For this report I calculated the density of states near the Fermi level, lattice parameter a and formation energy of 8 crystals of space group P6_3/mmc that contain antimony, using PBEsol in VASP, and the results are gathered in the table below.

```
crystal  DOS within 0.2 eV of the Fermi level (states/eV per atom)   a (Å)  formation energy (eV/atom)
SbTe                                                          0.72  5.2593                      0.2281
Li2MgSb                                                       0.45  4.8892                     -0.3496
PdSb                                                          0.65  4.5482                     -0.1381
SrCuSb                                                        0.19  4.4731                     -0.7075
CaCuSb                                                        0.16  4.4096                     -0.6826
Li2CuSb                                                       0.08  4.4035                     -0.4145
MgCuSb                                                        0.16  4.3307                     -0.1177
PbSbS2                                                        0.34  3.6747                     -0.0985
```

SbTe comes out with the highest density of states near the Fermi level in the table, 0.72 states/eV per atom, whilst Li2CuSb has the lowest density of states near the Fermi level, 0.08 states/eV per atom. On the whole, crystals with a higher density of states near the Fermi level also have a larger lattice parameter a, although the pattern is not perfect. One exception concerns PbSbS2 and CaCuSb. The density of states near the Fermi level is higher for PbSbS2 (0.34 states/eV per atom) than for CaCuSb (0.16 states/eV per atom), while the lattice parameter a of PbSbS2, at 3.6747 Å, is smaller than that of CaCuSb, at 4.4096 Å. The mean density of states near the Fermi level is 0.15 states/eV per atom for the 4 crystals that contain copper and 0.54 states/eV per atom for all the others.